**Volume per atom, density and net spin moment per atom across crystals of two elements**

For 7 crystals of two elements, the volume per atom, density and net spin moment per atom were calculated with r2SCAN. The calculations were run in VASP 6.6.1, and the results are collected in the table below. Unlike the other columns, the mean atomic mass comes from the formula alone.

```
crystal,volume per atom (Å³),density (g/cm³),mean atomic mass (u),net moment per atom (μB)
ErCd (CsCl type),25.61,9.1,140,1.417
NiPd (P4/mmm),12.94,10.6,83,0.601
TiZn2 (P6_3/mmc),14.82,6.7,60,0.473
GaFe3 (Cu3Au type),12.06,8.2,59,1.812
FeCo3 (P4/mmm),11.06,8.7,58,2.033
FeNi (WC type),11.12,8.6,57,1.690
Fe9Ni (P-6m2),11.88,7.8,56,2.512
```

The volume per atom ranges from 11.06 Å³ for FeCo3 to 25.61 Å³ for ErCd. Where the mean atomic mass is higher, the volume per atom is mostly larger too. The tendency does not hold for FeCo3 and Fe9Ni. Of the two, FeCo3 has the higher mean atomic mass, at 58 u compared with 56 u. Its volume per atom, however, is smaller: 11.06 Å³ compared with 11.88 Å³.